This table summarizes calculated values of lattice parameter a and density for 11 crystals of space group P-6m2 that contain tellurium. Each value comes from rev-vdW-DF2, as implemented in VASP 6.6.1.

<table>
<tr><th>crystal</th><th>a (Å)</th><th>density (g/cm³)</th></tr>
<tr><td>TiTeSe</td><td>3.58</td><td>5.78</td></tr>
<tr><td>W2Te3Se</td><td>3.47</td><td>9.50</td></tr>
<tr><td>CdSnTe2</td><td>4.49</td><td>5.22</td></tr>
<tr><td>MgSnTe2</td><td>4.53</td><td>4.17</td></tr>
<tr><td>WTeS</td><td>3.34</td><td>8.89</td></tr>
<tr><td>NbMoTe4</td><td>3.60</td><td>7.48</td></tr>
<tr><td>ZnSnTeSe</td><td>4.23</td><td>4.75</td></tr>
<tr><td>TaW3Te2Se6</td><td>3.40</td><td>9.19</td></tr>
<tr><td>NbReTe2Se2</td><td>3.52</td><td>8.15</td></tr>
<tr><td>HfTeS</td><td>3.64</td><td>7.39</td></tr>
<tr><td>Re3MoTe8</td><td>3.63</td><td>9.01</td></tr>
</table>

Among these crystals, MgSnTe2 has the largest lattice parameter a, at 4.53 Å, while WTeS has the smallest, at 3.34 Å. In most cases, a crystal with a larger lattice parameter a than another has a lower density.

An example of an exception is provided by W2Te3Se and WTeS. The lattice parameter a is larger for W2Te3Se (3.47 Å) than for WTeS (3.34 Å), but the density is higher for W2Te3Se, at 9.50 g/cm³ against 8.89 g/cm³. A second exception concerns Re3MoTe8 and TiTeSe. Although Re3MoTe8 has the larger lattice parameter a (3.63 Å against 3.58 Å), its density is higher than that of TiTeSe (9.01 g/cm³ against 5.78 g/cm³). The mean lattice parameter a is 4.42 Å among the 3 crystals that contain tin and 3.52 Å among the remaining ones.

A calculation of this type cannot tell us whether each crystal is possible to make. Some of those listed have only been described on paper.